# Mean nearest-neighbour distance and Poisson's ratio of crystals of space group R3

The table collects PBEsol results from VASP for the mean nearest-neighbour distance and Poisson's ratio of 10 crystals of space group R3.

| crystal | mean nearest-neighbour distance (Å) | Poisson's ratio |
|---|---|---|
| ScAlGa2O6 | 1.9218 | 0.3035 |
| ScAlGaInO6 | 1.9652 | 0.3038 |
| Ca3Ga3Ge2SnH3 | 2.0926 | 0.2035 |
| BaSr2Al3Si3H3 | 2.1238 | 0.1911 |
| Lu2InSbO6 | 2.1736 | 0.3348 |
| ScAlGa2S6 | 2.3935 | 0.3528 |
| AlGa2InS6 | 2.4030 | 0.3419 |
| Nb3V3CoRh | 2.4773 | 0.3113 |
| ScAlGa2Se6 | 2.5348 | 0.3731 |
| PdPt3Te5Se3 | 2.6242 | 0.3656 |

In most cases, the crystal with the higher Poisson's ratio also has the larger mean nearest-neighbour distance. Compared with BaSr2Al3Si3H3, ScAlGa2O6 has a higher Poisson's ratio (0.3035 against 0.1911) but a smaller mean nearest-neighbour distance (1.9218 Å against 2.1238 Å), contrary to the trend. ScAlGa2Se6 has the highest Poisson's ratio in the table (0.3731), and BaSr2Al3Si3H3 has the lowest Poisson's ratio (0.1911).